# Mean nearest-neighbour distance and minimum direct gap of crystals that contain zirconium

This table gives calculated mean nearest-neighbour distance and minimum direct gap for 16 crystals that contain zirconium. The method is RPBE, and the calculations were done in VASP. Unlike the other columns, the mean atomic mass needs no calculation. The formula fixes it.

```
crystal                    mean atomic mass (u)  mean nearest-neighbour distance (Å)  minimum direct gap (eV)
ZrSiC2 (P3m1)                                36                               2.0098                     0.85
ZrSnO3 (cubic perovskite)                    52                               2.2738                     1.84
ZrHfSn2O6 (P4/mmm)                           60                               2.2581                     1.85
ZrHfPb2O6 (P4/mmm)                           78                               2.2689                     2.38
ZrHfPb2O6 (P4mm)                             78                               2.1558                     2.48
Zr2HfTiO8 (Immm)                             45                               2.0478                     2.52
ZrSi2N4 (I-42d)                              29                               1.8075                     3.08
ZrHfPb2O6 (R3m)                              78                               2.1356                     3.18
ZrHfGeSnO8 (I-4)                             49                               1.9599                     3.22
Sr2ZrO4 (I4/mmm)                             47                               2.2018                     3.38
BaZrO3 (cubic perovskite)                    55                               2.3113                     3.39
ZrHfTiGeO8 (I-4)                             43                               1.8988                     3.39
ZrSiO4 (P-3m1)                               31                               1.7631                     4.01
ZrHfSiGeO8 (I-4)                             42                               1.8153                     4.20
ZrHfO4 (I-4m2)                               56                               2.0877                     4.24
ZrHfO4 (P-4m2)                               56                               2.0733                     4.35
```

The mean atomic mass mostly follows the mean nearest-neighbour distance. A larger mean nearest-neighbour distance usually comes with a higher mean atomic mass. ZrSnO3 and ZrHfPb2O6 (R3m) go against this. Although ZrSnO3 has the larger mean nearest-neighbour distance of the two (2.2738 Å and 2.1356 Å), its mean atomic mass of 52 u is lower than the 78 u of ZrHfPb2O6 (R3m). The mean nearest-neighbour distance is largest for BaZrO3, at 2.3113 Å, and smallest for ZrSiO4, at 1.7631 Å.